The table lists the defect formation energy and density of states near the Fermi level of 18 point defects in crystals that contain iridium. I calculated all values with PBEsol in Quantum ESPRESSO.

| crystal | crystal structure | defect | defect formation energy (eV) | DOS within 0.4 eV of the Fermi level (states/eV per atom) |
|---|---|---|---|---|
| CuIr | WC type | H interstitial, cell of 37 atoms | 0.2 | 1.1 |
| Ir6Ru | C2/m | Ir vacancy (next to 9 Ir and 3 Ru), cell of 27 atoms | 2.3 | 1.0 |
| VIr | P4/mmm | B interstitial, +0.75% biaxial strain in the (001) plane, cell of 33 atoms | 0.1 | 0.9 |
| Ir | fcc | Ir interstitial, cell of 28 atoms | 11.8 | 0.9 |
| IrRu | P4/mmm | Ir-on-Ru antisite, cell of 32 atoms | -0.1 | 0.9 |
| LaScIr4 | F-43m | La vacancy, cell of 23 atoms | 3.3 | 0.8 |
| Ir3Mo | Cu3Au type | O interstitial, cell of 33 atoms | 2.0 | 0.7 |
| CaIr2 | cubic Laves | B interstitial, cell of 25 atoms | 1.4 | 0.7 |
| HfIr3 | Cu3Au type | O interstitial, cell of 33 atoms | 0.5 | 0.6 |
| Ir3W | P6_3/mmc | N interstitial, cell of 25 atoms | 3.0 | 0.6 |
| Ti3Ir3Si2Ge | P-6 | Ir-on-Si antisite (next to 6 Ir and 3 Ti), cell of 27 atoms | 1.7 | 0.6 |
| CaHfZnIr | F-43m | Zn-on-Hf antisite, cell of 32 atoms | 0.8 | 0.6 |
| CaIrO3 | Cmcm | O vacancy (5-fold site), cell of 29 atoms | 3.3 | 0.5 |
| MnIrSb | half-Heusler | Ir vacancy, cell of 23 atoms | 1.2 | 0.5 |
| TiIrO4 | Cmmm | Ti-on-Ir antisite, cell of 24 atoms | -6.7 | 0.3 |
| IrSi2 | fluorite | Ir interstitial, cell of 49 atoms | 1.5 | 0.3 |
| IrWO4 | Cmmm | H interstitial, cell of 25 atoms | 0.7 | 0.3 |
| PtIrSi2 | Pmc2_1 | Ir vacancy, cell of 31 atoms | 2.5 | 0.2 |

There is no clear trend linking the defect formation energy to the density of states near the Fermi level in these results. In this set, the Ir interstitial in Ir has the highest defect formation energy and the Ti-on-Ir antisite in TiIrO4 the lowest defect formation energy, with values of 11.8 eV and -6.7 eV. Crystals that contain oxygen (3 of them) average -0.9 eV in defect formation energy, while the others average 2.1 eV.